This table collects 6 crystals of space group P-43m together with their transverse speed of sound, effective hole mass and refractive index. The values come from calculations with r2SCAN, run in the unnamed plane-wave code.

```
crystal     transverse speed of sound (km/s)  hole mass (mₑ)  long-wavelength refractive index
Si3SnC4                                  6.0             0.6                             2.709
Li4Zn4AsP3                               3.7             0.2                             3.013
Li4Zn4As3P                               3.3             0.2                             3.131
ZnBe3Se4                                 3.2             0.4                             2.403
Mg3ZnSe4                                 2.3             0.5                             2.168
Ag4Br3Cl                                 0.6             0.7                             1.968
```

Of all the crystals in the table, Si3SnC4 has the highest transverse speed of sound, 6.0 km/s, and Ag4Br3Cl has the lowest, 0.6 km/s. There is a tendency here: a higher transverse speed of sound usually goes along with a higher refractive index. Here is one case that does not fit: the transverse speed of sound is 6.0 km/s for Si3SnC4 and 3.3 km/s for Li4Zn4As3P, while the refractive index is 2.709 for Si3SnC4 and 3.131 for Li4Zn4As3P, so Si3SnC4 has the lower refractive index of the two.